Logged here are 9 crystals of two elements with their Drude plasma energy and mean nearest-neighbour distance, computed at the r2SCAN level using VASP.

```
crystal  structure  Drude plasma energy (eV)  mean nearest-neighbour distance (Å)
AlCu3        Fm-3m                       9.3                                2.504
LiCu        P4/mmm                       7.9                                2.521
MgPd     CsCl type                       7.7                                2.732
Cu3Pt        Fm-3m                       6.6                                2.539
YSi2        I4/mmm                       5.5                                2.420
OsC2          Pmmn                       5.0                                1.605
PtGe      wurtzite                       4.9                                2.463
CsN2        I4/mmm                       3.4                                1.800
CsO2        I4/mmm                       1.7                                1.878
```

Where the Drude plasma energy is higher, the mean nearest-neighbour distance is mostly larger as well, though not in every case. Compare AlCu3 and MgPd. Although AlCu3 has the higher Drude plasma energy (9.3 eV, with 7.7 eV for MgPd), its mean nearest-neighbour distance is smaller, at 2.504 Å against 2.732 Å.